**Calculated mean nearest-neighbour distance, minimum direct gap and formation energy of crystals that contain copper**

The table below lists the mean nearest-neighbour distance, minimum direct gap and formation energy of 9 crystals that contain copper. All values were calculated with PBEsol in VASP.

```
crystal            mean nearest-neighbour distance (Å)  minimum direct gap (eV)  formation energy (eV/atom)
CuScO2 (P6_3/mmc)                                1.890                    2.345                      -2.436
LuCuS2 (P3m1)                                    2.362                    1.817                      -1.389
LiCuCl2 (P4/mmm)                                 2.737                    1.490                      -0.778
ScGaCu2O4 (C2/m)                                 1.883                    1.392                      -1.885
RbCuO (I4/mmm)                                   2.155                    1.147                      -0.976
ScInCu2O4 (R-3m)                                 1.900                    1.061                      -1.810
Zn2InCuS4 (I-42m)                                2.315                    0.799                      -0.659
CuBr (P6_3/mmc)                                  2.355                    0.413                      -0.289
Li2CuAgS2 (P-6m2)                                2.511                    0.212                      -0.601
```

The mean nearest-neighbour distance spans from 1.883 Å for ScGaCu2O4 to 2.737 Å for LiCuCl2. As a rule, where the formation energy is higher, the mean nearest-neighbour distance is larger too. Compare CuBr with LiCuCl2: although CuBr has the higher formation energy, -0.289 eV/atom as opposed to -0.778 eV/atom, its mean nearest-neighbour distance (2.355 Å) is smaller than that of LiCuCl2 (2.737 Å).